Using VASP 6.6.1, the mean nearest-neighbour distance and density were calculated at the PBE level for 11 crystals of space group R-3m, and the values are summarised in the following table. It should be borne in mind that the mean atomic mass is determined by the formula and not by the calculations.

| crystal | mean atomic mass (u) | mean nearest-neighbour distance (Å) | density (g/cm³) |
|---|---|---|---|
| TaNbIn2Fe4 | 91 | 2.650 | 10.5 |
| InAu3O2 | 123 | 2.133 | 10.0 |
| ZrHfS4 | 66 | 2.557 | 5.7 |
| Si3C | 24 | 2.030 | 2.7 |
| Cs4NbTlBr12 | 99 | 2.898 | 4.1 |
| LaCuO2 | 59 | 1.979 | 5.3 |
| GaN | 42 | 1.765 | 5.6 |
| Zr5Hf2N7 | 65 | 2.279 | 9.0 |
| CoO | 37 | 2.107 | 6.7 |
| Li6AgBiO6 | 32 | 2.026 | 5.0 |
| NiIr | 125 | 2.594 | 16.1 |

Values of the mean nearest-neighbour distance range from 1.765 Å for GaN to 2.898 Å for Cs4NbTlBr12. In general, the mean atomic mass tends to be higher where the mean nearest-neighbour distance is larger. This tendency is not without exceptions. Si3C has a larger mean nearest-neighbour distance than GaN (2.030 Å against 1.765 Å), yet its mean atomic mass is lower (24 u against 42 u). The same holds for TaNbIn2Fe4 relative to InAu3O2. Although the mean nearest-neighbour distance of TaNbIn2Fe4 (2.650 Å) is larger than that of InAu3O2 (2.133 Å), the mean atomic mass of TaNbIn2Fe4 (91 u) is lower than that of InAu3O2 (123 u). Although their mean nearest-neighbour distances are nearly equal, at 2.133 Å for InAu3O2 and 2.107 Å for CoO, the two crystals differ markedly in mean atomic mass: 123 u against 37 u.